Change in volume per atom, distance to the site's neighbours and substitution energy for a set of arsenic-doped crystals

The table below lists the change in volume per atom, distance to the site's neighbours and substitution energy of 11 arsenic-doped crystals. I calculate all values with PBEsol in the unnamed plane-wave code.

| crystal | crystal structure | defect | change in volume (%) | mean distance to neighbours (Å) | substitution energy (eV) |
|---|---|---|---|---|---|
| Si9Ge5 | R3m | As-doped, cell of 42 atoms | 0.0 | 2.447 | 0.55 |
| TaN | WC type | As-doped, cell of 36 atoms | 3.5 | 2.375 | 5.26 |
| SiGe | P2_1/m | As-doped, +2% biaxial strain in the (001) plane, cell of 32 atoms | -0.2 | 2.497 | 0.52 |
| Ge3Sn | Pmn2_1 | As-doped, cell of 32 atoms | -0.8 | 2.536 | 0.25 |
| Pb3O4 | Pbam | As-doped, cell of 28 atoms | -3.3 | 1.889 | -0.60 |
| Si | Ia-3 | As-doped, cell of 64 atoms | 0.1 | 2.434 | 0.30 |
| Ge15Sn | P3m1 | As-doped, cell of 48 atoms | 0.3 | 2.517 | 0.45 |
| InN | wurtzite | As-doped, cell of 48 atoms | -0.6 | 1.869 | 1.50 |
| Sn2TeS3 | R-3m | As-doped, cell of 24 atoms | 0.9 | 2.748 | 1.39 |
| MgCdSeS | Pmm2 | As-doped, cell of 32 atoms | 0.9 | 2.604 | 2.79 |
| BaSrTi2O6 | R3m | As-doped, cell of 30 atoms | 6.1 | 2.433 | 7.59 |

Here the change in volume per atom and the distance to the site's neighbours seem unrelated, at least in any way the table makes clear. As-doped Si9Ge5 has a change in volume per atom of 0.0 % and As-doped BaSrTi2O6 one of 6.1 %, although their distance to the site's neighbours is almost the same (2.447 Å and 2.433 Å). As-doped Sn2TeS3 has the largest distance to the site's neighbours in the table, 2.748 Å, and As-doped InN the smallest, 1.869 Å. The defect energies are for neutral defects, with atoms exchanged with the pure elements.